Crystals that contain indium: effective hole mass, effective electron mass and formation energy

Here we collect 14 crystals that contain indium. For each one the table gives the effective hole mass, effective electron mass and formation energy, calculated with PBE using VASP 6.6.1.

```
crystal,hole mass (mₑ),electron mass (mₑ),formation energy (eV/atom)
In4TeSe2S (Cm),0.35,0.960,-0.39
Y2Sc3InN6 (Pm),0.40,0.489,-1.39
Sc3InN4 (C2/m),0.57,0.485,-1.32
Sc4Al2InN7 (R3m),0.63,0.477,-1.31
Sc2AlInN4 (R3m),0.61,0.443,-1.10
Al3In3WO12 (R3),5.83,0.343,-2.15
Sc5AlIn2N8 (P3m1),0.97,0.322,-1.16
YScIn2N4 (Fmmm),0.50,0.187,-0.72
Al3InSb2P2 (Pmm2),0.17,0.129,-0.26
Al2Ga3InP6 (P3m1),0.32,0.124,-0.44
AlGaIn4P6 (Pm),0.16,0.077,-0.31
Ga3In4P7 (R3m),0.14,0.058,-0.28
AlGaIn3As2P3 (Cm),0.11,0.048,-0.32
GaIn5P6 (Pm),0.11,0.045,-0.25
```

On the whole, a larger effective hole mass goes with a lower formation energy in this table. Expect some exceptions. Compare Sc2AlInN4 with Y2Sc3InN6: Sc2AlInN4 has a larger effective hole mass (0.61 mₑ versus 0.40 mₑ), and still its formation energy of −1.10 eV/atom is higher than the −1.39 eV/atom of Y2Sc3InN6. A further counterexample: Al3InSb2P2 has a larger effective hole mass than AlGaIn3As2P3 (0.17 mₑ and 0.11 mₑ), yet the formation energy of Al3InSb2P2 is higher, at −0.26 eV/atom against −0.32 eV/atom for AlGaIn3As2P3. Averaged over the 6 crystals that contain phosphorus, the formation energy is −0.31 eV/atom, compared with −1.19 eV/atom for the rest. GaIn5P6 comes out on top in formation energy, at −0.25 eV/atom, while Al3In3WO12 sits at the bottom with −2.15 eV/atom.